We calculated density, formation energy, Poisson's ratio and minimum optical phonon frequency for 8 crystals that contain silicon with PET-MAD-S 1.6, running UPET. The values follow.

```
crystal            density (g/cm³)  formation energy (eV/atom)  Poisson's ratio  min. optical phonon at Γ (cm⁻¹)
V2W2Si5Ge3 (Pm)               8.45                     -0.1904            0.177                           130.06
ThCu2Si2 (P4/nmm)             8.37                     -0.5375            0.340                            34.75
Nb6AlSiC4 (P-6m2)             6.87                     -0.6531            0.265                            74.88
Si5Ge2Pb5 (Pmm2)              6.35                      0.3271            0.319                            13.71
ZrNb3Si4 (Pm)                 6.35                     -0.7418            0.245                           149.37
SiSnPb (P3m1)                 6.21                      0.3405            0.319                            23.20
ZnCdSi2As4 (I-4)              4.87                     -0.2264            0.256                            64.59
ZrTi3Si4 (Cc)                 4.62                     -0.8247            0.223                           154.13
```

At the ends of the Poisson's ratio range stand V2W2Si5Ge3, with 0.177, and ThCu2Si2, with 0.340. As a rule, though not in every case, the crystals with a higher Poisson's ratio have a lower minimum optical phonon frequency. ThCu2Si2 and Si5Ge2Pb5 go against this tendency. The Poisson's ratio of ThCu2Si2 is 0.340 and that of Si5Ge2Pb5 is 0.319, but the minimum optical phonon frequency of ThCu2Si2, 34.75 cm⁻¹, is higher than that of Si5Ge2Pb5, 13.71 cm⁻¹.